The volume per atom, minimum optical phonon frequency and formation energy of 6 crystals that contain bismuth were calculated with SevenNet-l3i5+D3(BJ), using SevenNet 0.13.0, and are collected in the table.

```
crystal         structure  volume per atom (Å³)  min. optical phonon at Γ (cm⁻¹)  formation energy (eV/atom)
HfRhBi       half-Heusler                21.494                           137.44                     -0.6325
Bi2Sb2Te5Se            Pm                31.714                            38.97                     -0.2182
Bi2PICl2           Pmn2_1                30.700                            26.43                     -0.6241
KZr2BiO6             Amm2                14.733                           -32.92                     -2.6272
Sr2ScBiO6            C2/c                14.052                           -91.88                     -2.5417
Sc2AlBiO6           P-6m2                12.855                          -230.48                     -2.6053
```

Crystals with a higher minimum optical phonon frequency tend to have a larger volume per atom. HfRhBi and Bi2Sb2Te5Se run counter to this trend. The minimum optical phonon frequency is 137.44 cm⁻¹ for HfRhBi and 38.97 cm⁻¹ for Bi2Sb2Te5Se, whereas the volume per atom is 21.494 Å³ and 31.714 Å³, so that the volume per atom of HfRhBi is smaller despite its higher minimum optical phonon frequency. The minimum optical phonon frequency ranges from -230.48 cm⁻¹ for Sc2AlBiO6 to 137.44 cm⁻¹ for HfRhBi. A mean minimum optical phonon frequency of -118.43 cm⁻¹ is found for the 3 crystals that contain oxygen, against 67.61 cm⁻¹ for the rest.

Negative entries among the tabulated phonon frequencies correspond to imaginary frequencies. They mark structures that are not stable in the form considered. The calculations say nothing about whether all of these crystals can be made, and some of them exist only on paper.